The table lists maximum shift of a host atom and outward shift of the neighbours for 13 point defects in crystals that contain aluminium, calculated at the MEAM level with LAMMPS.

| crystal | crystal structure | defect | max. shift of a host atom (Å) | mean outward shift of neighbours (Å) |
|---|---|---|---|---|
| Ti3AlN4 | P-43m | Ti-on-Al antisite, cell of 32 atoms | 0.28 | 0.279 |
| Al3Ni | Cmmm | Al vacancy (next to 8 Al and 4 Ni), cell of 31 atoms | 1.34 | -0.153 |
| MgAl2 | cubic Laves | Mg vacancy, cell of 47 atoms | 0.08 | 0.011 |
| AlN | wurtzite | N vacancy, cell of 47 atoms | 0.03 | 0.024 |
| TiAl2 | Cmmm | Al vacancy (site 3 of 3), cell of 35 atoms | 0.10 | -0.015 |
| Al2Ni | I4/mmm | Ni vacancy, cell of 26 atoms | 0.03 | -0.014 |
| Ti3Al | P6_3/mmc | Ti vacancy, cell of 23 atoms | 0.06 | -0.025 |
| Mg7Al | P-6m2 | Al vacancy, cell of 47 atoms | 0.04 | 0.032 |
| Al9Co7 | Pm-3m | Co vacancy (site 2 of 3), cell of 31 atoms | 0.08 | -0.070 |
| AlFe | CsCl type | Fe vacancy, cell of 31 atoms | 0.04 | -0.043 |
| Al5Ni2 | P6_3/mmc | Al-on-Ni antisite (12-fold site), cell of 28 atoms | 0.21 | 0.082 |
| Al3Pd5 | Pbam | Al-on-Pd antisite (next to 6 Al and 7 Pd), cell of 32 atoms | 0.28 | 0.007 |
| TiAlNi6 | P4/mmm | Ti vacancy, cell of 31 atoms | 0.03 | -0.020 |

Extremes of outward shift of the neighbours: the Ti-on-Al antisite in Ti3AlN4 at 0.279 Å and the Al vacancy in Al3Ni at -0.153 Å. Here the outward shift of the neighbours does not follow the maximum shift of a host atom in any evident way.